**Results for crystals of space group R-3m: band gaps**

In the table below are the band gaps of 8 crystals of space group R-3m. These values were not taken from elsewhere but calculated by us with PBE0@PBE in GPAW. Structural relaxation had already been carried out with PBE+D3(BJ) before these values were calculated. The mean atomic mass in the table is not a result of the calculations but follows directly from the formula.

| crystal | mean atomic mass (u) | band gap (eV) |
|---|---|---|
| CdCl2 | 61.1 | 5.49 |
| CdBr2 | 90.7 | 4.59 |
| CdI2 | 122.1 | 3.60 |
| La2Se3 | 102.9 | 3.58 |
| Y2Se3 | 82.9 | 3.08 |
| GaS | 50.9 | 2.91 |
| Bi2TeSe2 | 140.7 | 1.48 |
| Bi3SbS6 | 94.1 | 1.38 |

Within this set, the mean atomic mass does not follow the band gap in any recognisable way. Of all the entries, CdCl2 shows the largest band gap, namely 5.49 eV, and Bi3SbS6 the smallest, namely 1.38 eV.